# Point defects in crystals that contain silicon: calculated maximum gap near the Fermi level, change in volume per atom and distance to the site's neighbours

The table below lists the maximum gap near the Fermi level, change in volume per atom and distance to the site's neighbours of 7 point defects in crystals that contain silicon, calculated with PBE in GPAW 26.7.0.

| crystal | crystal structure | defect | max. gap near the Fermi level (eV) | change in volume (%) | mean distance to neighbours (Å) |
|---|---|---|---|---|---|
| SiO2 | C2 | 25% Al | 5.33 | 9.9 | 1.762 |
| SiGeO4 | P-42_1m | Al-doped, cell of 24 atoms | 2.61 | 1.9 | 1.898 |
| Si4SnC5 | P3m1 | Ga-doped, cell of 40 atoms | 0.95 | -1.5 | 2.026 |
| Si | diamond | C-doped, cell of 54 atoms | 0.32 | -2.2 | 2.045 |
| Si3SnC4 | P3m1 | N-doped, cell of 32 atoms | 0.77 | -0.5 | 2.047 |
| Si3Ge7 | R3m | B-doped, cell of 30 atoms | 0.38 | -2.8 | 2.145 |
| Si3N4 | P31c | Ce-doped, cell of 28 atoms | 1.75 | 6.2 | 2.165 |

The largest change in volume per atom in the table is that of SiO2 with 25% Al, at 9.9 %, whereas B-doped Si3Ge7, at -2.8 %, has the smallest. In general, a larger change in volume per atom is accompanied by a larger maximum gap near the Fermi level. Not all crystals follow this pattern. The change in volume per atom is larger for C-doped Si (-2.2 %) than for B-doped Si3Ge7 (-2.8 %), whereas the maximum gap near the Fermi level of C-doped Si (0.32 eV) is smaller than that of B-doped Si3Ge7 (0.38 eV).